# Calculated change in volume per atom and distance to the site's neighbours for a set of point defects in crystals that contain iridium

Below are SevenNet-0 values of change in volume per atom and distance to the site's neighbours for 20 point defects in crystals that contain iridium, obtained with SevenNet 0.13.0.

```
crystal	crystal structure	defect	change in volume (%)	mean distance to neighbours (Å)
Ir5Sn7	I4mm	Ru-doped, cell of 36 atoms	-0.04	2.774
Ir3W	P6_3/mmc	Re-doped, cell of 24 atoms	-0.10	2.772
IrRu	R-3m	Pt-doped, cell of 32 atoms	0.72	2.772
Ti3Ir	Pm-3n	Fe-doped, cell of 32 atoms	-0.82	2.747
Ir	fcc	3.7% Co	-0.78	2.719
Ni5Pt2IrSi4	P3m1	6.67% Ag	2.28	2.712
LiIr	WC type	Pt-doped, cell of 36 atoms	0.21	2.703
Cr3Ir	Pm-3n	25% Au	2.28	2.689
V3Ir	Pm-3n	Ru-doped, cell of 32 atoms	-0.37	2.661
LaIrGe3	I4mm	6.67% Ga	0.04	2.637
ScIr2	cubic Laves	25% Pt	0.95	2.637
SmScIr4	F-43m	25% Fe	-5.80	2.539
CoIrSi4	P4/mmm	Pt-doped, cell of 24 atoms	0.26	2.515
Al4Co3Ir	P4/mmm	16.7% Mn	0.77	2.507
PtIrO4	P-42_1m	P-doped, cell of 24 atoms	2.86	2.160
BaIr2B2	I4/mmm	C-doped, cell of 25 atoms	-0.40	2.084
IrO2	Pa-3	Nb-doped, cell of 24 atoms	2.19	2.039
IrWO4	Cmmm	Cr-doped, cell of 24 atoms	-1.36	2.037
Ir3WO8	R-3	12.5% N	0.46	1.935
IrRuO4	Cmmm	N-doped, −1.5% biaxial strain in the (100) plane, cell of 24 atoms	0.23	1.915
```

Distance to the site's neighbours and change in volume per atom show no clear relation in this table.